### Table of defect formation energy, outward shift of the neighbours and maximum shift of a host atom for point defects in crystals that contain mercury

Listed here are 13 point defects in crystals that contain mercury with their defect formation energy, outward shift of the neighbours and maximum shift of a host atom, all calculated with PBEsol using VASP 6.6.1.

```
crystal,crystal structure,defect,defect formation energy (eV),mean outward shift of neighbours (Å),max. shift of a host atom (Å)
CsHgCl3,cubic perovskite,"Hg vacancy, cell of 39 atoms",1.447,0.238,0.24
Zn2HgTe2Se,P3m1,"Te-on-Hg antisite, cell of 24 atoms",2.062,0.119,0.71
Hg2TeSe,P3m1,"Se-on-Hg antisite (next to 1 Se and 3 Te), cell of 36 atoms",1.382,0.070,0.22
K2Hg2BiSb,P-6m2,"Bi-on-Sb antisite, cell of 24 atoms",0.200,0.056,0.06
Cd3HgTe4,Pm,"Cd-on-Hg antisite, cell of 32 atoms",-0.500,-0.007,0.01
MgCd2Hg3Te6,P3m1,"Te vacancy (next to 3 Hg and 1 Mg), cell of 35 atoms",1.438,-0.047,1.61
MgHgTe2,R3m,"Hg-on-Te antisite (next to 1 Hg and 3 Mg), cell of 28 atoms",2.068,-0.107,1.75
MgZnHg3Te5,Imm2,"Zn-on-Hg antisite (site 3 of 3), cell of 30 atoms",-0.485,-0.160,0.18
ZnHg4Te5,R3m,"Te vacancy (site 3 of 5), cell of 29 atoms",1.520,-0.188,2.37
Zn5HgSe6,Pm,"Se vacancy (site 2 of 6), cell of 23 atoms",3.581,-0.221,0.74
ZnCdHgSe3,Imm2,"Cd vacancy, cell of 29 atoms",2.856,-0.267,0.35
ZnCdHgTe3,P3m1,"Hg vacancy, cell of 23 atoms",1.470,-0.302,0.31
HgTe,wurtzite,"Hg vacancy, cell of 35 atoms",1.443,-0.303,0.32
```

Crystals with a higher defect formation energy tend to have a larger maximum shift of a host atom as well. The tendency does not hold for the Se vacancy in Zn5HgSe6 and the Te vacancy in ZnHg4Te5. Here the crystal with the higher defect formation energy, the Se vacancy in Zn5HgSe6 (3.581 eV against 1.520 eV), has the smaller maximum shift of a host atom (0.74 Å against 2.37 Å). Only neutral defects are included, and their energies are stated relative to the pure elements as the source and sink of atoms.